The density of states near the Fermi level, maximum atomic spin moment and work function given here for 12 films with (110) faces are calculated values (LDA, GPAW 26.7.0). The structures used in these calculations had previously been relaxed with PBEsol.

| crystal | crystal structure | film | DOS within 0.2 eV of the Fermi level (states/eV per atom) | max. spin moment of an atom (μB) | work function (eV) |
|---|---|---|---|---|---|
| TiMnFe2Sb2(110) | – | 8 Å, Mn at the surface | 1.0 | 2.827 | 4.640 |
| Co(110) | fcc | 11.0 Å | 1.2 | 1.795 | 4.777 |
| VPtSi(110) | half-Heusler | 10.2 Å | 0.8 | 1.226 | 4.878 |
| Fe2CoPd(110) | P4/mmm | 3.8 Å | 0.8 | 2.812 | 4.947 |
| TiAu2(110) | I4/mmm | 12.1 Å | 0.8 | 0.001 | 4.993 |
| MnAu4(110) | I4/m | 4.6 Å | 0.3 | 3.851 | 5.030 |
| VAu4(110) | I4/m | 13.6 Å | 1.0 | 1.816 | 5.108 |
| CoNi(110) | P4/mmm | 10.3 Å | 1.3 | 1.829 | 5.170 |
| Fe(110) | bcc | 3.9 Å | 1.4 | 2.363 | 5.204 |
| FePt(110) | P4/mmm | 3.8 Å | 1.0 | 2.923 | 5.374 |
| FeCo2Pt(110) | – | 8 Å, Pt at the surface | 1.2 | 2.654 | 5.561 |
| AlCo2Pt(110) | – | 8 Å, Pt at the surface | 1.3 | 1.289 | 5.576 |

Sorting the crystals by density of states near the Fermi level does not produce any clear ordering in maximum atomic spin moment. The 5 crystals that contain iron have a mean maximum atomic spin moment of 2.716 μB, compared with 1.687 μB for the others. The largest maximum atomic spin moment in the table is found for MnAu4(110), with 3.851 μB. The smallest maximum atomic spin moment is that of TiAu2(110), with 0.001 μB.